Density and lattice parameter a for crystals of space group P3m1 that contain sulfur

Using the chgnet package with CHGNet 0.3.0+D3(BJ), we calculated the density and lattice parameter a of 13 crystals of space group P3m1 that contain sulfur, and the results are collected in the table. The mean atomic mass needs no calculation beyond the formula itself.

```
crystal     density (g/cm³)  a (Å)  mean atomic mass (u)
Mg2SeS                  2.8  4.058                  39.9
MgZnSeS                 3.7  3.991                  50.2
MgCd2S3                 3.9  4.101                  57.6
SiSeS                   4.0  3.333                  46.4
CdZnS2                  4.5  3.921                  60.5
ZnCd2S3                 4.6  3.988                  64.4
Zn2SeS                  4.8  3.890                  60.4
Ga4Se3S                 4.9  3.727                  68.5
GeSeS                   5.0  3.475                  61.2
TiSn2Se4S2              5.5  3.672                  73.9
Mo2Se3S                 6.7  3.253                  76.8
HfSeS                   7.1  3.623                  96.5
W3MoSe6S2               8.5  3.261                  98.8
```

At 4.101 Å, the lattice parameter a of MgCd2S3 is the largest listed. Mo2Se3S sits at the other end with 3.253 Å. As a rule, though not always, the entries with a higher density show a smaller lattice parameter a. Consider Ga4Se3S and SiSeS. Although the density of Ga4Se3S is higher (4.9 g/cm³ against 4.0 g/cm³), its lattice parameter a is larger: 3.727 Å against 3.333 Å.